Formation energy and minimum direct gap of crystals of two elements

Using CP2K at the PBE level, we obtained the formation energy and minimum direct gap of 10 crystals of two elements, as listed below.

```
crystal             formation energy (eV/atom)  minimum direct gap (eV)
RuGe (zinc blende)                       0.559                     0.34
IrAs2 (P2_1/c)                          −0.421                     0.95
CdSe (wurtzite)                         −0.620                     0.52
SnO2 (R32)                              −1.057                     1.90
CsI (rock salt)                         −1.717                     3.66
Ga2O3 (Ia-3)                            −1.772                     2.26
BaO (P4/nmm)                            −2.369                     2.86
SrCl2 (fluorite)                        −2.569                     5.40
Nb2O5 (Pmmn)                            −2.621                     2.91
Sc2O3 (C2/m)                            −3.429                     4.39
```

With few exceptions, the minimum direct gap is smaller where the formation energy is higher. For CsI and BaO, the trend does not hold: the formation energy is −1.717 eV/atom for CsI and −2.369 eV/atom for BaO, whereas the minimum direct gap is 3.66 eV and 2.86 eV, respectively, so the minimum direct gap of CsI is larger. Among the crystals listed, the highest formation energy is found for RuGe, at 0.559 eV/atom, while Sc2O3 has the lowest, at −3.429 eV/atom. A mean formation energy of −2.250 eV/atom is found for the 5 crystals that contain oxygen, and one of −0.954 eV/atom for all others.